For 19 crystals that contain selenium, the formation energy, effective hole mass and density were calculated with r2SCAN using VASP. The results are given in the table below. The values of mean atomic mass were taken from the formulas and were not part of the computed results.

```
crystal          structure  mean atomic mass (u)  formation energy (eV/atom)  hole mass (mₑ)  density (g/cm³)
Pb3SeS2             I4/mmm                 127.4                      -0.670            0.15              7.7
Cd4HgSe5            P6_3mc                 104.5                      -0.647            0.28              6.0
In4SeC2S               I-4                  74.3                       0.006            0.18              5.8
LiYSeO                P3m1                  47.7                      -2.425            0.63              4.2
Li2SeS              P6_3mc                  31.2                      -1.054            0.80              2.9
Zn2Hg2SeS3             R3m                  88.4                      -0.527            0.22              6.2
LuVSe4            I4_1/amd                  90.3                      -1.113            0.90              5.6
Cd2HgTe2Se           I-4m2                 126.6                      -0.487            0.10              6.3
Ge2PbTe2Se              Cm                 114.4                      -0.229            0.25              6.5
Mg2ZnCdSeS3             Cm                  50.2                      -1.220            0.56              3.6
Mg4Ga2Ag2Se7S           Pm                  64.8                      -1.019            0.68              4.3
Mg4CdSe2S3             R3m                  46.4                      -1.402            0.67              3.1
Zn4TeSe2S               P1                  72.4                      -0.772            0.32              5.2
HgPbSe2             I4/mcm                 141.4                      -0.320            0.40              9.1
Al3GaCd2Se8             C2                  71.9                      -0.916            0.47              4.6
KNbSe3                 R3m                  73.8                      -0.969            0.52              4.4
Mg2ZnCdSe4              Cm                  67.8                      -1.126            0.39              4.3
Cd5TeSe3S             Imm2                  95.9                      -0.709            0.26              5.4
Mg2Zn2Cd4Te5Se3         Pm                  94.0                      -0.752            0.31              5.1
```

With 0.90 mₑ, LuVSe4 showed the largest effective hole mass of all entries. At the other end, the effective hole mass of Cd2HgTe2Se was 0.10 mₑ. In most cases, a higher formation energy was accompanied by a smaller effective hole mass.

Compared with Cd5TeSe3S, HgPbSe2 had a higher formation energy (-0.320 eV/atom against -0.709 eV/atom) but a larger effective hole mass (0.40 mₑ against 0.26 mₑ), contrary to the trend. With -1.113 eV/atom and -1.126 eV/atom, LuVSe4 and Mg2ZnCdSe4 hardly differed in formation energy. Their effective hole mass, however, was 0.90 mₑ and 0.39 mₑ.